Point defects in crystals that contain silicon: maximum gap near the Fermi level and distance to the site's neighbours

The maximum gap near the Fermi level and distance to the site's neighbours given here for 9 point defects in crystals that contain silicon come from PBE calculations in the unnamed plane-wave code.

```
crystal    crystal structure                      defect  max. gap near the Fermi level (eV)  mean distance to neighbours (Å)
LuScSi2O7                 C2  Cd-doped, cell of 44 atoms                                 4.4                            2.327
Sc2Si2O7                C2/m  Ti-doped, cell of 55 atoms                                 3.3                            2.095
MgZnSi2N4               P2_1   O-doped, cell of 32 atoms                                 2.9                            1.735
In2SiGeO7                 Cm  Ga-doped, cell of 44 atoms                                 2.3                            2.049
Si3Ge3N8                Imm2  Ga-doped, cell of 28 atoms                                 2.1                            2.031
SiGe3O8                 P2/m  Al-doped, cell of 48 atoms                                 1.9                            1.914
SiC                   P6_3mc                       25% N                                 1.4                            1.881
SiGeO4                P2_1/c                      25% Sb                                 1.2                            2.034
SiGe                    P2_1  Ga-doped, cell of 32 atoms                                 0.4                            2.442
```

The maximum gap near the Fermi level ranges from 0.4 eV for Ga-doped SiGe to 4.4 eV for Cd-doped LuScSi2O7. In this table, the distance to the site's neighbours does not follow the maximum gap near the Fermi level in any clear way.